This table holds work function and surface energy of 9 films with (001) faces, each computed with LDA using VASP.

| crystal | crystal structure | film | work function (eV) | surface energy (J/m²) |
|---|---|---|---|---|
| CuS2(001) | Pa-3 | 8.6 Å | 5.37 | 0.433 |
| BaGe2Sn(001) | Cmcm | 7.8 Å | 4.08 | 0.679 |
| Al(001) | fcc | 22.2 Å | 4.48 | 1.116 |
| NiWO4(001) | P2/c | 7.3 Å | 6.12 | 1.665 |
| Cu(001) | fcc | 8.9 Å | 4.81 | 1.965 |
| TiSi2(001) | Fddd | 8.4 Å | 3.96 | 2.238 |
| VSi2(001) | Fddd | 12.5 Å | 4.43 | 2.346 |
| Ti2Ag(001) | I4/mmm | 11.8 Å | 4.28 | 3.034 |
| RhRu2(001) | C2/c | 10.6 Å | 5.48 | 3.040 |

The work function spans 3.96 eV (TiSi2(001)) to 6.12 eV (NiWO4(001)). Knowing the surface energy of a crystal here says little about its work function. A similar surface energy does not ensure a similar work function: Ti2Ag(001) and RhRu2(001) have 3.034 J/m² and 3.040 J/m², yet 4.28 eV and 5.48 eV.